## Results for crystals that contain silicon: formation energy and mean nearest-neighbour distance

The table below gives the formation energy and mean nearest-neighbour distance of 7 crystals that contain silicon, as calculated with r2SCAN in VASP.

```
crystal            formation energy (eV/atom)  mean nearest-neighbour distance (Å)
ZrSi3Ge2C2 (Cmm2)                        0.13                               2.0606
Si6GeSnC6 (R3m)                          0.10                               1.9251
Si3Ge2PbN8 (Pm)                         -0.46                               1.7815
Ta6VSiC4 (P-6m2)                        -0.53                               2.2932
ZrTi2NiSi4 (Pm)                         -0.56                               2.4154
Hf3Ti3Si4 (Amm2)                        -0.79                               2.5633
ZnSiO3 (R-3c)                           -2.15                               1.6880
```

No clear tendency is found when the mean nearest-neighbour distance is compared with the formation energy in this set. The mean formation energy is -0.08 eV/atom among the 3 crystals that contain germanium and -1.01 eV/atom among the others. These results say nothing about whether each crystal can be made, and some of the crystals exist only on paper.